Crystals of space group R-3 that contain oxygen: band gaps

The table below lists the band gaps of 7 crystals of space group R-3 that contain oxygen, as calculated with SCAN in VASP. Before the calculations, the structures were relaxed with r2SCAN. The mean atomic mass is not a result of the calculations but follows directly from the chemical formula.

\begin{tabular}{lrr}
\hline
crystal & mean atomic mass (u) & band gap (eV) \\
\hline
Ba2LaRuO6 & 61 & 0.000 \\
CdSnO3 & 56 & 1.623 \\
AgNbO3 & 50 & 2.572 \\
Al6MoO12 & 24 & 2.753 \\
ScInO3 & 42 & 3.779 \\
LuScB2O6 & 34 & 5.074 \\
LaScB2O6 & 30 & 5.323 \\
\hline
\end{tabular}

As a rule, those crystals whose mean atomic mass is higher have a band gap that is smaller. Not every crystal fits. LuScB2O6 has a higher mean atomic mass than Al6MoO12 (34 u against 24 u), but a larger band gap (5.074 eV against 2.753 eV). The 3 crystals that contain scandium have a mean band gap of 4.725 eV, compared with 1.737 eV for the others.